### Computed distance to the site's neighbours and change in volume per atom for copper-doped crystals

Calculation setup: GFN1-xTB, code tblite. The table gives distance to the site's neighbours and change in volume per atom for 6 copper-doped crystals.

| crystal | crystal structure | defect | mean distance to neighbours (Å) | change in volume (%) |
|---|---|---|---|---|
| LiPd7 | Fm-3m | Cu-doped, cell of 32 atoms | 2.7949 | 0.2 |
| Rh | fcc | Cu-doped, cell of 27 atoms | 2.7027 | 0.0 |
| PtS | P4_2/m | Cu-doped, cell of 32 atoms | 2.3002 | −0.1 |
| Pd | fcc | Cu-doped, cell of 27 atoms | 2.7893 | −0.7 |
| CdPb3Te4 | R-3m | Cu-doped, cell of 32 atoms | 2.8966 | −2.6 |
| Sn | diamond | Cu-doped, cell of 32 atoms | 2.4745 | −3.0 |

Sorted by change in volume per atom, the distance to the site's neighbours values are scattered without a clear pattern.